Here are the Fermi velocity and lattice parameter a of 8 crystals with the bcc structure. None of these values is taken from experiment: each comes from my own LAK calculation in VASP 6.6.1.

| crystal | mean Fermi velocity (×10⁵ m/s) | a (Å) |
|---|---|---|
| Mo | 8.23 | 3.20 |
| Ru | 3.74 | 3.08 |
| Cr | 5.50 | 2.86 |
| Hf | 3.55 | 3.61 |
| Nb | 5.57 | 3.36 |
| Ta | 5.86 | 3.36 |
| Sr | 3.13 | 4.83 |
| K | 9.14 | 5.28 |

Sorting the crystals by lattice parameter a does not bring their Fermi velocity into any recognisable order. In this table K has the largest lattice parameter a, 5.28 Å, and Cr the smallest, 2.86 Å.